### Crystals of space group Cm: density, formation energy and mean nearest-neighbour distance

Using PBEsol in GPAW 26.7.0, I worked out the density, formation energy and mean nearest-neighbour distance for 9 crystals of space group Cm, and these calculated values make up the table below.

| crystal | density (g/cm³) | formation energy (eV/atom) | mean nearest-neighbour distance (Å) |
|---|---|---|---|
| Sc2Cd3SnO8 | 5.837 | -2.013 | 2.0729 |
| MgZn2O3 | 4.747 | -1.863 | 1.9681 |
| Nb3AsP2 | 7.162 | -0.989 | 2.5322 |
| Li2Ga2SeS3 | 3.306 | -0.853 | 2.2880 |
| Zr2HfWC4 | 10.421 | -0.741 | 2.2379 |
| Ge2Sb2Te3S2 | 5.595 | -0.093 | 2.6421 |
| Cu2GeTe3 | 6.120 | -0.029 | 2.5397 |
| Au4Pb2SbAsP2 | 10.177 | 0.015 | 2.4636 |
| Ge5Pb3 | 7.476 | 0.264 | 2.6350 |

Ge5Pb3 comes out with the highest formation energy in the table, 0.264 eV/atom, whilst Sc2Cd3SnO8 has the lowest formation energy, -2.013 eV/atom. There is a general tendency for the mean nearest-neighbour distance to be larger where the formation energy is higher. One exception concerns Zr2HfWC4 and Nb3AsP2. The formation energy is higher for Zr2HfWC4 (-0.741 eV/atom) than for Nb3AsP2 (-0.989 eV/atom), while the mean nearest-neighbour distance of Zr2HfWC4, at 2.2379 Å, is smaller than that of Nb3AsP2, at 2.5322 Å.